## Crystals of space group Pm-3m: density, maximum zone-centre phonon frequency without LO shift and lattice parameter a

SevenNet was used to calculate density, maximum zone-centre phonon frequency without LO shift and lattice parameter a at the SevenNet-l3i5 level for 6 crystals of space group Pm-3m, and the table reports the values obtained.

```
crystal	density (g/cm³)	max. phonon at Γ, no LO shift (cm⁻¹)	a (Å)
CeB6	4.88	1365.13	4.12
Ti3InN4	6.21	599.86	4.38
ScGa3N4	6.20	544.78	4.36
ZnCu3O4	6.89	458.78	4.26
Ho3ScN4	8.93	455.20	4.80
Ta3NbC4	12.57	530.13	4.49
```

Crystals with a higher maximum zone-centre phonon frequency without LO shift mostly have a lower density. Ti3InN4 and ScGa3N4 deviate from this tendency. Ti3InN4 has the higher maximum zone-centre phonon frequency without LO shift of the two (599.86 cm⁻¹ against 544.78 cm⁻¹), yet its density is higher than that of ScGa3N4 (6.21 g/cm³ against 6.20 g/cm³). The largest value of maximum zone-centre phonon frequency without LO shift is found for CeB6, the smallest for Ho3ScN4. The two values are 1365.13 cm⁻¹ and 455.20 cm⁻¹.